A table of electron–phonon coupling constant and c-axis product of resistivity and mean free path for crystals of space group P-6m2 that contain carbon

This table gathers 16 crystals of space group P-6m2 that contain carbon and gives the electron–phonon coupling constant and c-axis product of resistivity and mean free path of each, as r2SCAN predicts them in the unnamed code.

| crystal | electron–phonon coupling λ | c-axis product of resistivity and mean free path (×10⁻¹⁶ Ω m²) |
|---|---|---|
| W2MoC3 | 0.17 | 27.936 |
| WMoC2 | 0.17 | 25.421 |
| ZrHfC2 | 0.27 | 16.566 |
| TaNb2CN2 | 0.30 | 74.441 |
| ZrMoC2 | 0.32 | 18.687 |
| ZrWC2 | 0.33 | 16.741 |
| Ta2NbCN2 | 0.34 | 78.660 |
| Mo2SiC | 0.35 | 10.577 |
| ZrVC2 | 0.37 | 10.098 |
| NbW2C3 | 0.39 | 39.791 |
| Ti2CN | 0.47 | 7.515 |
| V2CN | 0.48 | 4.190 |
| Nb2SiC | 0.49 | 36.272 |
| Mo2AlC | 0.55 | 30.064 |
| TaMoC2 | 0.76 | 22.342 |
| TiWC2 | 0.91 | 15.044 |

Between V2CN, at 4.190 ×10⁻¹⁶ Ω m², and Ta2NbCN2, at 78.660 ×10⁻¹⁶ Ω m², lie the c-axis products of resistivity and mean free path of all the other crystals. This set of crystals reveals no clear connection between the electron–phonon coupling constant and the c-axis product of resistivity and mean free path.